### The Sommerfeld coefficient, maximum lasting d-shell moment and maximum instantaneous d-shell moment of crystals of space group Immm, as calculated

The table below gives the Sommerfeld coefficient, maximum lasting d-shell moment and maximum instantaneous d-shell moment of 11 crystals of space group Immm, as calculated with PBEsol+DMFT in w2dynamics. The calculations were done on structures that had previously been relaxed with r2SCAN. The calculations assume a paramagnet at 600 K.

| crystal | Sommerfeld coefficient γ (mJ/(K²·mol of atoms)) | max. lasting moment of a d shell (μB) | max. instantaneous moment of a d shell (μB) |
|---|---|---|---|
| VPt2 | 2.1 | 0.3 | 1.9 |
| PtRu2 | 2.2 | 0.1 | 1.6 |
| MoPb3O8 | 0.5 | 0.1 | 1.6 |
| Pt2Mo | 1.6 | 0.1 | 1.8 |
| Rh2Ir | 2.9 | 0.1 | 1.3 |
| Rh2Ru | 2.6 | 0.2 | 1.6 |
| Ba2CuO3 | 0.3 | 0.0 | 0.7 |
| Sr2CuS2O | 0.5 | 0.0 | 0.4 |
| PtRh2 | 4.2 | 0.2 | 1.3 |
| V3GeS8 | 6.2 | 1.1 | 2.0 |
| NiRh2 | 5.4 | 0.2 | 1.3 |

A tendency can be seen for the maximum instantaneous d-shell moment to be larger where the maximum lasting d-shell moment is larger. Against this tendency, PtRh2 has a larger maximum lasting d-shell moment than Pt2Mo (0.2 μB against 0.1 μB) and still a smaller maximum instantaneous d-shell moment (1.3 μB against 1.8 μB). The maximum instantaneous d-shell moment ranges from 0.4 μB for Sr2CuS2O to 2.0 μB for V3GeS8. Averaged over the 3 crystals that contain oxygen, the maximum instantaneous d-shell moment comes to 0.9 μB. The other crystals give a mean of 1.6 μB.